The following 9 crystals of space group Pm-3m are shown with linear thermal expansion coefficient at 300 K, Grüneisen parameter and density of states near the Fermi level. The calculations used PBEsol and were run in VASP.

| crystal | linear thermal expansion at 300 K (×10⁻⁶/K) | Grüneisen parameter at 300 K | DOS within 0.2 eV of the Fermi level (states/eV per atom) |
|---|---|---|---|
| ScRh3B | 7.5 | 1.86 | 0.63 |
| ZrTi3N4 | 6.9 | 1.86 | 0.41 |
| HfTa3C4 | 5.2 | 1.84 | 0.28 |
| LaRh3B | 8.1 | 1.83 | 0.73 |
| LuRh3B | 7.3 | 1.79 | 0.65 |
| Hf3TiC4 | 5.8 | 1.67 | 0.13 |
| Ca3TlN | 14.6 | 1.37 | 0.67 |
| Sc3SnC | 8.2 | 1.34 | 0.49 |
| Ca3GeN | 12.4 | 1.25 | 0.74 |

A larger linear thermal expansion coefficient at 300 K goes with a higher density of states near the Fermi level in most cases here. An exception is Sc3SnC. It has a larger linear thermal expansion coefficient at 300 K than LuRh3B (8.2 ×10⁻⁶/K and 7.3 ×10⁻⁶/K), yet a lower density of states near the Fermi level (0.49 states/eV per atom and 0.65 states/eV per atom).

Of these crystals, 3 contain carbon. Their mean density of states near the Fermi level is 0.30 states/eV per atom, against 0.64 states/eV per atom for the others. The density of states near the Fermi level is highest for Ca3GeN (0.74 states/eV per atom) and lowest for Hf3TiC4 (0.13 states/eV per atom).